Screening of crystals that contain nitrogen: band gap and mean nearest-neighbour distance

For each of 9 crystals that contain nitrogen, the band gap and mean nearest-neighbour distance given in the table were obtained from revPBE+D3(BJ) calculations carried out with CP2K.

```
crystal           band gap (eV)  mean nearest-neighbour distance (Å)
BN (zinc blende)            4.6                               1.5561
Si2N2O (Cmc2_1)             5.5                               1.6669
BN (rock salt)              1.4                               1.7340
ZnSiN2 (P3m1)               0.9                               1.7724
Si3N4 (Fd-3m)               3.5                               1.7912
ZnGeN2 (P3m1)               0.0                               1.8775
AlN (P6_3/mmc)              3.7                               1.8844
Al6As2PN3 (Cm)              0.3                               2.0168
AlN (WC type)               0.2                               2.0508
```

On the whole, a larger mean nearest-neighbour distance is accompanied by a smaller band gap. One departure from the trend concerns AlN (P6_3/mmc) and ZnSiN2. With 1.8844 Å against 1.7724 Å, AlN (P6_3/mmc) has the larger mean nearest-neighbour distance, but its band gap (3.7 eV) is larger than that of ZnSiN2 (0.9 eV). The band gap ranges from 0.0 eV for ZnGeN2 to 5.5 eV for Si2N2O.